Results for point defects in crystals that contain cobalt: maximum atomic spin moment, density of states near the Fermi level, change in volume per atom and distance to the site's neighbours

The following 10 point defects in crystals that contain cobalt were calculated with PBEsol. The program was the unnamed code. The table shows their maximum atomic spin moment, density of states near the Fermi level, change in volume per atom and distance to the site's neighbours.

| crystal | crystal structure | defect | max. spin moment of an atom (μB) | DOS within 0.4 eV of the Fermi level (states/eV per atom) | change in volume (%) | mean distance to neighbours (Å) |
|---|---|---|---|---|---|---|
| MnCo3O4 | Cmmm | N-doped, cell of 24 atoms | 3.4 | 0.87 | −4.94 | 1.886 |
| Al2Co3GeO8 | Imm2 | Fe-doped, cell of 28 atoms | 3.2 | 0.43 | 0.87 | 2.051 |
| CoSi2 | fluorite | Fe-doped, cell of 48 atoms | 1.8 | 0.39 | −0.05 | 2.278 |
| GaFeCo2 | Heusler | Si-doped, cell of 32 atoms | 2.8 | 0.54 | −0.51 | 2.386 |
| MnCo2Si | Heusler | As-doped, cell of 32 atoms | 3.0 | 0.39 | 0.90 | 2.428 |
| MnCo2Ge | Heusler | Ga-doped, cell of 32 atoms | 2.9 | 0.42 | −0.16 | 2.466 |
| Co3W | P6_3/mmc | Cu-doped, cell of 24 atoms | 0.4 | 0.82 | 0.49 | 2.526 |
| TiCo3 | Cu3Au type | Ir-doped, cell of 32 atoms | 0.4 | 1.34 | 1.38 | 2.549 |
| CoRu | P3m1 | 25% Fe | 1.4 | 1.13 | −0.32 | 2.554 |
| HfCo2Sn | Heusler | Pd-doped, cell of 32 atoms | 1.1 | 0.59 | 1.17 | 2.728 |

On the whole, the maximum atomic spin moment is smaller where the distance to the site's neighbours is larger. This is a tendency, not a law. Not every pair follows this. As-doped MnCo2Si has a distance to the site's neighbours of 2.428 Å, and Fe-doped CoSi2 one of 2.278 Å. The maximum atomic spin moment of As-doped MnCo2Si is larger, however, at 3.0 μB compared with 1.8 μB. The mean maximum atomic spin moment is 3.1 μB among the 3 crystals that contain manganese. It is 1.6 μB among all other entries.